Calculations with HSE06 in the unnamed plane-wave code give the density, maximum zone-centre phonon frequency without LO shift and minimum optical phonon frequency of the 11 crystals of two elements listed here.

| crystal | density (g/cm³) | max. phonon at Γ, no LO shift (cm⁻¹) | min. optical phonon at Γ (cm⁻¹) |
|---|---|---|---|
| Fe3As (Cu3Au type) | 7.695 | 283.2 | 184.94 |
| Ni4Mo (I4/m) | 9.768 | 263.8 | 182.78 |
| Al3Rh2 (P-3m1) | 6.283 | 348.2 | 169.66 |
| TaAl3 (I4/mmm) | 6.934 | 364.2 | 165.16 |
| VMo7 (P4/mmm) | 9.934 | 295.4 | 156.70 |
| TaNb3 (Fm-3m) | 10.672 | 205.9 | 142.03 |
| Y2O3 (P-3m1) | 5.576 | 504.4 | 140.84 |
| AgPt3 (Cu3Au type) | 18.544 | 203.5 | 124.15 |
| Zr2Ni (I4/mcm) | 7.302 | 205.5 | 122.82 |
| CuAg (WC type) | 9.419 | 183.7 | 80.35 |
| Al7Ag (Cmmm) | 3.727 | 315.2 | 77.49 |

As a rule, a higher maximum zone-centre phonon frequency without LO shift goes with a lower density, though the pattern is not strict. The trend does not hold everywhere. Compared with Zr2Ni, VMo7 has a higher maximum zone-centre phonon frequency without LO shift (295.4 cm⁻¹ against 205.5 cm⁻¹), but its density is higher (9.934 g/cm³ against 7.302 g/cm³).

The 3 crystals that contain aluminium have a mean density of 5.648 g/cm³, compared with 9.864 g/cm³ for the others. Among these crystals, the density is highest for AgPt3 and lowest for Al7Ag, at 18.544 g/cm³ and 3.727 g/cm³ respectively.